# Results for crystals that contain silicon: elastic constant C11 and bulk modulus

The table below lists the elastic constant C11 and bulk modulus of 15 crystals that contain silicon, calculated with MACE-MPA-0 in MACE 0.3.16.

| crystal | structure | C11 (GPa) | bulk modulus (GPa) |
|---|---|---|---|
| Si3GeSn | R3m | 117 | 72.6 |
| SmZnSi | P4/nmm | 127 | 75.5 |
| GdAg3Si2 | P6/mmm | 118 | 82.9 |
| Si6GePb2C7 | P3m1 | 232 | 114.0 |
| Hg2SiGeN4 | P3m1 | 179 | 135.8 |
| VCoNiSi3 | R3m | 245 | 157.2 |
| HfNiSi | half-Heusler | 255 | 162.6 |
| Co2PdRuSi8 | P4/mmm | 210 | 165.9 |
| MoSiC2 | P6_3mc | 297 | 167.2 |
| VCr3Si4 | R3 | 276 | 174.3 |
| Si2PbC3 | P3m1 | 322 | 192.7 |
| WSiC2 | I-42d | 288 | 193.4 |
| SiC | zinc blende | 341 | 217.3 |
| Co6NiPtSi8 | R3 | 358 | 229.3 |
| FeCoIrSi | F-43m | 276 | 245.2 |

At 358 GPa, the elastic constant C11 of Co6NiPtSi8 is the highest in the set. At the other end, Si3GeSn has an elastic constant C11 of 117 GPa. There is a broad tendency for a higher elastic constant C11 to go with a higher bulk modulus. Si2PbC3 and FeCoIrSi go against this tendency. Si2PbC3 has the higher elastic constant C11 (322 GPa against 276 GPa), yet its bulk modulus is lower (192.7 GPa against 245.2 GPa).